### Crystals of space group I4/mmm that contain chlorine, calculated density, elastic constant C13 and Young's modulus

The table lists the density, elastic constant C13 and Young's modulus of 11 crystals of space group I4/mmm that contain chlorine, as calculated with PET-OMat-S in UPET.

```
crystal,density (g/cm³),C13 (GPa),Young's modulus (GPa)
Ag3AuCl4,6.184,33,14.2
K2CdCl4,2.511,14,20.3
K3Cd2Cl7,2.703,14,24.2
K3Fe2Cl7,2.538,16,27.0
Na3AuCl4,3.728,24,27.0
Li3AuCl4,3.904,23,27.2
K3Co2Cl7,2.617,19,29.6
Mg3H2Cl4,1.788,6,35.2
Li3BrCl2,2.581,20,44.9
Li5BrCl4,2.385,20,46.8
Sc2TiS4Cl2,2.153,12,55.9
```

When the crystals are compared by elastic constant C13, those with the higher values are mostly found to have a higher density too. An exception is found for Li5BrCl4 and K3Cd2Cl7: the elastic constant C13 of Li5BrCl4 is higher (20 GPa against 14 GPa), yet its density is lower (2.385 g/cm³ against 2.703 g/cm³). Of all crystals in the table, Mg3H2Cl4 has the lowest elastic constant C13 (6 GPa) and Ag3AuCl4 the highest (33 GPa). Among the listed crystals, 3 contain gold. Their mean elastic constant C13 is 27 GPa, against 15 GPa for the others.